# Crystals of space group I4/mmm that contain oxygen: band gaps

The following table gives calculated band gaps for 16 crystals of space group I4/mmm that contain oxygen. The calculations used WC and were carried out with FLEUR MaX-R8.1. Structural relaxation was carried out separately, with PBEsol, before the properties were computed. Unlike the other columns, the mean atomic mass is obtained from the formula alone.

```
crystal     mean atomic mass (u)  band gap (eV)
Ba3Y2O5F2                   59.0            3.8
Ba2HfO4                     73.9            3.3
Gd2SO2                      75.7            2.2
Ba3In2O5F2                  63.3            1.8
CsAgO                       85.6            1.4
Hf2TiO6                     55.6            1.4
Ca4P2O                      34.0            1.2
Gd2TeO2                     94.8            1.1
Bi2SO2                      96.4            0.8
Bi2SeO2                    105.8            0.4
Gd2CuO4                     63.1            0.0
Pr2PdO4                     64.6            0.0
ZrTiNb2O8                   37.7            0.0
La2CoO4                     57.2            0.0
Pr2CuO4                     58.5            0.0
Bi2TeO2                    115.5            0.0
```

No systematic connection between the mean atomic mass and the band gap is apparent in these data. Along the series Bi2SO2 0.8 eV, Bi2SeO2 0.4 eV, Bi2TeO2 0.0 eV, in which one element is replaced by the next one down its group, the band gap decreases at each step. Averaged over the 3 crystals that contain barium, the band gap is 3.0 eV, while the remaining crystals average 0.7 eV.